## Maximum atomic spin moment, density of states near the Fermi level and volume per atom of crystals that contain cobalt

The table below lists the maximum atomic spin moment, density of states near the Fermi level and volume per atom of 10 crystals that contain cobalt, as calculated with r2SCAN in the unnamed plane-wave code.

| crystal | max. spin moment of an atom (μB) | DOS within 0.2 eV of the Fermi level (states/eV per atom) | volume per atom (Å³) |
|---|---|---|---|
| FeCoPt2 (F-43m) | 3.29 | 0.790 | 14.001 |
| FeCo4Ni4 (I4/mmm) | 3.00 | 0.966 | 10.738 |
| Fe7Co (Cmmm) | 2.81 | 0.633 | 11.568 |
| ZrCoF6 (Fm-3m) | 2.64 | 0.961 | 16.301 |
| CoNi3Ag4 (R3m) | 2.05 | 0.660 | 14.096 |
| CoW7 (C2/m) | 1.90 | 0.463 | 15.447 |
| TaCo5 (C2/m) | 1.77 | 0.807 | 11.751 |
| Nb2CoCu (P4/mmm) | 1.76 | 0.494 | 14.852 |
| CoNiSn2 (Pmma) | 1.27 | 0.589 | 17.124 |
| TaAlCo2 (Heusler) | 1.17 | 0.206 | 12.974 |

As a rule, the crystals with the larger maximum atomic spin moment are also those with the higher density of states near the Fermi level. An exception is found in Fe7Co and TaCo5: Fe7Co has the larger maximum atomic spin moment of the two (2.81 μB against 1.77 μB), yet its density of states near the Fermi level is lower than that of TaCo5 (0.633 states/eV per atom against 0.807 states/eV per atom). The tendency is also not followed by FeCoPt2 and ZrCoF6. For FeCoPt2, the maximum atomic spin moment (3.29 μB) is larger than for ZrCoF6 (2.64 μB), but the density of states near the Fermi level (0.790 states/eV per atom) is lower than for ZrCoF6 (0.961 states/eV per atom). For the 3 crystals that contain iron, the mean maximum atomic spin moment is 3.03 μB. For the remaining crystals it is 1.79 μB.